Ionisation energy, mean nearest-neighbour distance and band gap across films that contain antimony

For 13 films that contain antimony, PBEsol calculations in Quantum ESPRESSO yield the ionisation energy, mean nearest-neighbour distance and band gap shown in the table.

| crystal | crystal structure | film | ionisation energy (eV) | mean nearest-neighbour distance (Å) | band gap (eV) |
|---|---|---|---|---|---|
| CoSbS(100) | Pmn2_1 | 3.6 Å | 4.824 | 2.24 | 0.25 |
| AlSb(110) | – | 9 Å, Sb at the surface | 4.896 | 2.65 | 0.66 |
| KSbO3(11-20) | R-3 | 10.8 Å | 6.425 | 2.10 | 2.41 |
| GaIn4SbAs4(11-20) | R3m | 4.3 Å | 5.048 | 2.56 | 1.37 |
| SrSb2O6(10-11) | P-31m | 10.5 Å | 6.928 | 2.03 | 2.19 |
| Al3SbAs2(010) | Imm2 | 12.4 Å | 4.865 | 2.49 | 0.49 |
| KSbO2(001) | C2/c | 4.6 Å | 4.539 | 2.11 | 2.26 |
| In3SbP2(010) | Imm2 | 12.9 Å | 4.606 | 2.58 | 0.45 |
| Al2BSbAs2(100) | Imm2 | 3.9 Å | 5.408 | 2.19 | 1.54 |
| Al3Sb2As(010) | Imm2 | 12.7 Å | 4.923 | 2.53 | 0.58 |
| Li2NbSbO6(010) | Amm2 | 13.3 Å | 7.670 | 1.89 | 1.67 |
| Ga2In2SbAsN2(11-20) | – | 7 Å, Sb at the surface | 4.412 | 2.17 | 0.17 |
| In2SbP(11-20) | P3m1 | 8.7 Å | 4.976 | 2.59 | 1.08 |

The ionisation energy and the band gap mostly increase together across the table. The trend fails for Al3Sb2As(010) against KSbO2(001): Al3Sb2As(010) leads in ionisation energy (4.923 eV against 4.539 eV), but its band gap is smaller (0.58 eV against 2.26 eV). Averaged over the 4 crystals that contain oxygen, the ionisation energy is 6.390 eV. The other crystals average 4.884 eV. At 7.670 eV, the ionisation energy of Li2NbSbO6(010) is the highest in the set. Ga2In2SbAsN2(11-20) has the lowest, 4.412 eV. KSbO2(001) and In3SbP2(010) have nearly the same ionisation energy, 4.539 eV and 4.606 eV, but clearly different band gaps, 2.26 eV and 0.45 eV.